Listed below are 9 crystals that contain silver together with their formation energy and mean nearest-neighbour distance. These values were obtained from calculations with PBEsol performed in VASP 6.6.1.

| crystal | structure | formation energy (eV/atom) | mean nearest-neighbour distance (Å) |
|---|---|---|---|
| TiAg2WO6 | R3 | −1.794 | 1.96 |
| ScAgSeO | I4_1md | −1.405 | 2.22 |
| Al3GaAg4Te4Se4 | C2 | −0.390 | 2.53 |
| CoAgAu4Sn6 | P3m1 | −0.156 | 2.72 |
| AgAuBrCl | P3m1 | −0.133 | 2.55 |
| GaCu2AgTe4 | I-42m | −0.105 | 2.56 |
| CoAgSn8 | C222 | −0.075 | 2.68 |
| In4Ni3Cu3Ag2 | P3m1 | 0.012 | 2.58 |
| Ta7Ag | Im-3m | 0.120 | 2.83 |

In most cases, a higher formation energy was accompanied by a larger mean nearest-neighbour distance. A comparison of GaCu2AgTe4 and CoAgAu4Sn6 gave a contrary result: GaCu2AgTe4 had a higher formation energy (−0.105 eV/atom, against −0.156 eV/atom for CoAgAu4Sn6), but its mean nearest-neighbour distance was smaller (2.56 Å, against 2.72 Å). The highest formation energy in the table was found for Ta7Ag (0.120 eV/atom), the lowest for TiAg2WO6 (−1.794 eV/atom). Whether all of these crystals could be prepared was not shown by the calculations, and several existed only in theory.